### Calculated bulk moduli of crystals that contain carbon

LDA calculations in the unnamed plane-wave code gave the bulk moduli listed here for 15 crystals that contain carbon. Unlike the other columns, the mean atomic mass is fixed by the formula.

```
crystal  structure  mean atomic mass (u)  bulk modulus (GPa)
MgCO3         R-3c                  16.9                 121
Sc2AlC    P6_3/mmc                  32.2                  96
AlCr2C    P6_3/mmc                  35.7                 213
Ti2C          R-3m                  35.9                 150
Ti2GeC    P6_3/mmc                  45.1                 178
Cr2GaC    P6_3/mmc                  46.4                 216
ScCo3C       Pm-3m                  46.8                 253
NbC       P6_3/mmc                  52.5                 329
LaC2        I4/mmm                  54.3                 105
Zr2AlC    P6_3/mmc                  55.4                 137
ScRh3C       Pm-3m                  73.1                 256
TaC      rock salt                  96.5                 359
WC           Fm-3m                  97.9                 406
Ta2GaC    P6_3/mmc                 110.9                 222
W2C           Pnnm                 126.6                 368
```

WC has the highest bulk modulus in the table, 406 GPa, and Sc2AlC the lowest, 96 GPa. Broadly, mean atomic mass and bulk modulus rise together, so a higher mean atomic mass usually means a higher bulk modulus. LaC2 goes against this: its mean atomic mass is higher than that of AlCr2C (54.3 u against 35.7 u), yet its bulk modulus is lower (105 GPa against 213 GPa). For the 3 crystals that contain aluminium, the bulk modulus averages 149 GPa. For the others it averages 247 GPa.